### Calculated density of states near the Fermi level, formation energy and lattice parameter a of crystals of space group P312

Calculated density of states near the Fermi level, formation energy and lattice parameter a are given for 8 crystals of space group P312, using PBEsol as implemented in VASP.

| crystal | DOS within 0.2 eV of the Fermi level (states/eV per atom) | formation energy (eV/atom) | a (Å) |
|---|---|---|---|
| Ru6CN2 | 0.93 | 0.28 | 4.86 |
| V6CN2 | 0.51 | −0.96 | 4.89 |
| Ta6CN2 | 0.29 | −0.94 | 5.30 |
| Nb6CN2 | 0.34 | −0.95 | 5.30 |
| Zr6CO | 0.72 | −0.98 | 5.63 |
| Sn6CO | 0.49 | 0.22 | 5.95 |
| KNiS6I | 0.60 | 0.08 | 5.98 |
| KPdS6I | 0.63 | 0.12 | 6.12 |

In this set, density of states near the Fermi level and formation energy appear unrelated.